This table holds calculated densities for 7 crystals of space group Im-3m. The method is PBEsol, and the program is VASP. Unlike the other columns, the mean atomic mass is taken from the formula alone.

| crystal | mean atomic mass (u) | density (g/cm³) |
|---|---|---|
| Mo3Sb7 | 114.0 | 8.7 |
| MnGa4 | 66.8 | 6.6 |
| BaSr3Ti4O12 | 39.2 | 5.4 |
| CF4 | 17.6 | 3.3 |
| Si4B | 24.6 | 3.0 |
| C | 12.0 | 2.8 |
| Si | 28.1 | 1.9 |

The density ranges from 1.9 g/cm³ for Si up to 8.7 g/cm³ for Mo3Sb7. Crystals with a higher mean atomic mass mostly have a higher density too. CF4 and Si are one counterexample. The mean atomic mass of Si (28.1 u) is higher than that of CF4 (17.6 u), but the density of Si (1.9 g/cm³) is lower than that of CF4 (3.3 g/cm³). The atoms of Si are heavier, yet Si is the less dense of the two. The reason is volume: each atom takes up 25.0 Å³ in Si, against 8.7 Å³ in CF4. Density is mean atomic mass over volume per atom, so the extra room outweighs the extra mass.